# A table of shortest interatomic distance and volume per atom for crystals of two elements

Using the unnamed code with r2SCAN, we calculated the shortest interatomic distance and volume per atom of 10 crystals of two elements. The results are tabulated here.

\begin{tabular}{lrr}
\hline
crystal & shortest distance (Å) & volume per atom (Å³) \\
\hline
CsI (CsCl type) & 3.99 & 48.99 \\
TlI (CsCl type) & 3.68 & 38.25 \\
LaAs (CsCl type) & 3.24 & 26.23 \\
SnSe2 (rutile) & 2.66 & 27.82 \\
WGe2 (Fm-3m) & 2.63 & 18.71 \\
V3Ge (Pm-3n) & 2.37 & 13.30 \\
SiS2 (Ibam) & 2.13 & 26.53 \\
ZrO2 (Pca2\_1) & 2.04 & 11.39 \\
V2O3 (corundum) & 1.97 & 10.00 \\
TiO2 (anatase) & 1.93 & 11.40 \\
\hline
\end{tabular}

- Where the volume per atom is larger, the shortest interatomic distance is usually larger too.
- This does not hold for SiS2 and WGe2: SiS2 has the larger volume per atom (26.53 Å³ against 18.71 Å³), but its shortest interatomic distance is smaller (2.13 Å against 2.63 Å).
- With a volume per atom of 26.23 Å³, LaAs is close to SiS2 (26.53 Å³). Their shortest interatomic distances, however, are 3.24 Å and 2.13 Å.
- The 3 crystals that contain oxygen have a mean volume per atom of 10.93 Å³, the others 28.55 Å³.
- The largest volume per atom in the table belongs to CsI (48.99 Å³), the smallest to V2O3 (10.00 Å³).